A table of bulk modulus, effective electron mass, static permittivity and formation energy for crystals that contain lithium

The table lists the bulk modulus, effective electron mass, static permittivity and formation energy of 17 crystals that contain lithium, all calculated with PBE in VASP.

| crystal | structure | bulk modulus (GPa) | electron mass (mₑ) | static relative permittivity | formation energy (eV/atom) |
|---|---|---|---|---|---|
| Na3LiCl4 | P-43m | 18 | 0.494 | 4 | -1.78 |
| Na3LiBr4 | P-43m | 15 | 0.413 | 4 | -1.60 |
| RbLiSO4 | P6_3 | 34 | 0.566 | 6 | -1.92 |
| Li8SiGeO8 | Amm2 | 87 | 0.650 | 7 | -2.20 |
| Li2S | antifluorite | 41 | 0.404 | 8 | -1.35 |
| Li8Se3S | Pm-3m | 35 | 0.381 | 8 | -1.29 |
| LiInS2 | I-42d | 37 | 0.307 | 8 | -0.95 |
| KLi2AgF4 | I-4 | 36 | 0.674 | 9 | -2.37 |
| RbLi6BiO6 | R-3m | 79 | 0.474 | 10 | -1.71 |
| KNaLi2Se2 | P4mm | 24 | 0.259 | 12 | -1.18 |
| K2Li2HfTiN4 | I-42m | 62 | 0.727 | 12 | -0.89 |
| Li2NbPO6 | R3 | 91 | 1.633 | 17 | -2.28 |
| Li3Sb | Fm-3m | 33 | 0.363 | 23 | -0.64 |
| LiBeAs | P6_3/mmc | 49 | 0.262 | 23 | -0.45 |
| LiNbTeO6 | R3 | 109 | 0.662 | 30 | -1.84 |
| BaSrLiReO6 | F-43m | 89 | 0.984 | 39 | -2.34 |
| LiTaO3 | R3c | 123 | 1.045 | 43 | -2.73 |

Among the crystals, 3 contain sodium. Their static permittivity averages 7, while that of the others averages 17. The static permittivity and the bulk modulus largely go together: a higher static permittivity usually comes with a higher bulk modulus. Li3Sb and Li8SiGeO8 provide a counterexample. The static permittivity of Li3Sb is higher (23 against 7), but the bulk modulus of Li3Sb is lower (33 GPa against 87 GPa). The same departure appears when KNaLi2Se2 is set against Li2S, since KNaLi2Se2 has the higher static permittivity of the two (12 versus 8) while its bulk modulus is lower, at 24 GPa as opposed to 41 GPa.